**Table of maximum atomic spin moment and substitution energy for point defects in crystals that contain arsenic**

Here you'll find 6 point defects in crystals that contain arsenic. For each, the maximum atomic spin moment and substitution energy were calculated with PBEsol in VASP.

```
crystal     crystal structure                                                               defect  max. spin moment of an atom (μB)  substitution energy (eV)
ScMnAsO                P4/nmm                                           Cd-doped, cell of 32 atoms                             1.865                     4.909
Ca4BiAs                  I4mm                                           Si-doped, cell of 30 atoms                             0.012                     1.703
LaOs4As12                Im-3                                           Mo-doped, cell of 34 atoms                             1.241                     1.443
Rb2Ca2SbAs               P4mm  Eu-doped, +1.5% biaxial strain in the (001) plane, cell of 24 atoms                             6.764                     0.675
Na3AsSe3                P2_13                                            I-doped, cell of 28 atoms                             0.280                    -0.043
FeAs2                    Pnnm                                           Ir-doped, cell of 24 atoms                             0.439                    -0.136
```

The substitution energy ranges from -0.136 eV for Ir-doped FeAs2 up to 4.909 eV for Cd-doped ScMnAsO. For this set, the maximum atomic spin moment and the substitution energy look largely unrelated.

The defect energies are for neutral defects, with atoms taken from or given to the pure elements.